Calculated Debye temperature and elastic constant C12 for 10 crystals of three elements follow. Method: r2SCAN, program: VASP.

\begin{tabular}{lrrr}
\hline
crystal & structure & elastic Debye temperature (K) & C12 (GPa) \\
\hline
GaAlN2 & P3m1 & 754 & 136.98 \\
Zr3TiN4 & Pm-3m & 720 & 122.21 \\
NbAl5Ni2 & I4/mmm & 597 & 70.01 \\
ThBiTe & P4/nmm & 183 & 68.44 \\
Ga2GeSe & I-42d & 305 & 45.82 \\
SrSi2Ge2 & P-3m1 & 324 & 43.87 \\
GaIn2As3 & P3m1 & 267 & 38.97 \\
Al2GaSb3 & P3m1 & 286 & 33.34 \\
SnPb2S3 & P-3m1 & 247 & 30.15 \\
K2ReBr6 & Fm-3m & 142 & 11.67 \\
\hline
\end{tabular}

At the top of the Debye temperature range is GaAlN2 with 754 K. At the bottom is K2ReBr6 with 142 K. A higher Debye temperature generally goes with a higher elastic constant C12, though not in every case. Al2GaSb3 and ThBiTe break the pattern. Debye temperature: 286 K for Al2GaSb3, 183 K for ThBiTe. Elastic constant C12: 33.34 GPa for Al2GaSb3, 68.44 GPa for ThBiTe, so the elastic constant C12 of Al2GaSb3 is lower. Averaged over the 3 crystals that contain aluminium, Debye temperature is 546 K. Over the remaining crystals it is 313 K.